Maximum atomic spin moment and distance to the site's neighbours across gallium-doped crystals

This table holds maximum atomic spin moment and distance to the site's neighbours for 11 gallium-doped crystals. The values come from PBE calculations in the unnamed code.

```
crystal    crystal structure                             defect  max. spin moment of an atom (μB)  mean distance to neighbours (Å)
MnAu2                 I4/mmm         Ga-doped, cell of 27 atoms                              3.94                           2.8231
FeCoPd2                 Pmmm         Ga-doped, cell of 32 atoms                              3.08                           2.7189
FeNi3                 I4/mmm         Ga-doped, cell of 32 atoms                              2.83                           2.5315
Fe3CoNi2                Pmmm         Ga-doped, cell of 36 atoms                              2.64                           2.5616
CeCu2Ge2              I4/mmm         Ga-doped, cell of 25 atoms                              0.58                           2.4576
CdBr2                      –  Ga-doped, sheet, cell of 36 atoms                              0.32                           2.8090
PbSbClO2                Cmcm         Ga-doped, cell of 30 atoms                              0.18                           2.1141
SiO2                      C2         Ga-doped, cell of 24 atoms                              0.16                           1.8433
SiS2                       –  Ga-doped, sheet, cell of 24 atoms                              0.13                           2.3079
Mg2SiGeO6                 R3         Ga-doped, cell of 40 atoms                              0.08                           1.9950
Y2Ge2O7                Fd-3m         Ga-doped, cell of 44 atoms                              0.06                           2.0072
```

The distance to the site's neighbours ranges from 1.8433 Å for Ga-doped SiO2 to 2.8231 Å for Ga-doped MnAu2. As a rule, a larger distance to the site's neighbours goes with a larger maximum atomic spin moment in this table. Compare Ga-doped CdBr2 and Ga-doped FeNi3: the distance to the site's neighbours is 2.8090 Å against 2.5315 Å, the maximum atomic spin moment 0.32 μB against 2.83 μB, so Ga-doped CdBr2 combines a larger distance to the site's neighbours with a maximum atomic spin moment that is smaller. Ga-doped MnAu2 (2.8231 Å) and Ga-doped CdBr2 (2.8090 Å) nearly match in distance to the site's neighbours. In maximum atomic spin moment they differ clearly, 3.94 μB against 0.32 μB. Mean distance to the site's neighbours: 1.9899 Å for the 4 crystals that contain oxygen, 2.6014 Å for the rest.